None of the values in this table are measured. The minimum optical phonon frequency and elastic constant C13 of these 7 crystals of space group I4/mcm come from PET-OMAD-S calculations carried out in UPET.

```json
[
  {"crystal": "Mn2B", "min. optical phonon at Γ (cm⁻¹)": 242.70, "C13 (GPa)": 207.9},
  {"crystal": "Ta2Co", "min. optical phonon at Γ (cm⁻¹)": 96.07, "C13 (GPa)": 145.8},
  {"crystal": "NbV4Si3", "min. optical phonon at Γ (cm⁻¹)": 117.10, "C13 (GPa)": 100.2},
  {"crystal": "Hf2Ge", "min. optical phonon at Γ (cm⁻¹)": 80.88, "C13 (GPa)": 82.4},
  {"crystal": "Mg5Ge3H", "min. optical phonon at Γ (cm⁻¹)": 61.85, "C13 (GPa)": 37.4},
  {"crystal": "KInTe2", "min. optical phonon at Γ (cm⁻¹)": 45.97, "C13 (GPa)": 8.4},
  {"crystal": "CsInSe2", "min. optical phonon at Γ (cm⁻¹)": 47.72, "C13 (GPa)": 6.3}
]
```

In most cases, going to a crystal with a higher minimum optical phonon frequency also brings a higher elastic constant C13. NbV4Si3 and Ta2Co run against this: NbV4Si3 has the higher minimum optical phonon frequency (117.10 cm⁻¹ against 96.07 cm⁻¹), yet its elastic constant C13 is lower (100.2 GPa against 145.8 GPa). If we sort the table by minimum optical phonon frequency, Mn2B comes out on top with 242.70 cm⁻¹ and KInTe2 at the bottom with 45.97 cm⁻¹.